# Formation energy, volume per atom and density of crystals that contain molybdenum

Calculated formation energy, volume per atom and density of 19 crystals that contain molybdenum (rev-vdW-DF2, VASP).

```
crystal             formation energy (eV/atom)  volume per atom (Å³)  density (g/cm³)
VWMo2O8 (Pmm2)                         −2.1374                  11.3              6.8
MoSeO6 (Pmn2_1)                        −1.1154                  14.4              3.9
WMoBr2N2 (P-6m2)                        0.0290                  14.9              8.7
W3MoSe3S5 (P3m1)                       −0.8266                  18.9              7.6
WMo2SnS8 (P-6m2)                       −0.7328                  18.9              5.5
TiMoSnS6 (Cm)                          −0.8562                  19.8              4.2
WMoSe4 (Amm2)                          −0.6165                  20.6              8.0
W3MoSe8 (Pmm2)                         −0.5847                  20.6              8.6
ReMoSe4 (P2_1/m)                       −0.4243                  20.8              8.0
Zr2MoSnS8 (P3m1)                       −1.1112                  21.2              4.3
Ta2WMoSe8 (Imm2)                       −0.7020                  21.3              8.3
TiMoTeSe3 (P2_1/m)                     −0.7994                  22.1              6.4
MoTeSe (Pmmn)                          −0.4572                  23.1              7.2
ZrMoTeSe3 (P3m1)                       −0.7456                  23.6              6.5
Ti3MoTe4Se4 (P3m1)                     −0.7057                  24.0              6.1
WMo3Te7S (P3m1)                        −0.2737                  24.3              7.9
Ti2Mo2Te7Se (P3m1)                     −0.4790                  25.5              6.8
NbW2MoTe8 (Pmm2)                       −0.1965                  25.6              8.5
TaMoTe4 (Pm)                           −0.2810                  25.8              8.5
```

Crystals with a higher density mostly have a higher formation energy. The trend does not hold for W3MoSe8 and WMo3Te7S. W3MoSe8 has the higher density, 8.6 g/cm³ against 7.9 g/cm³, but its formation energy is lower, −0.5847 eV/atom against −0.2737 eV/atom. The 3 crystals that contain tin have a mean density of 4.7 g/cm³, the others one of 7.4 g/cm³. Of all entries, WMoBr2N2 has the highest density and MoSeO6 the lowest density, at 8.7 g/cm³ and 3.9 g/cm³.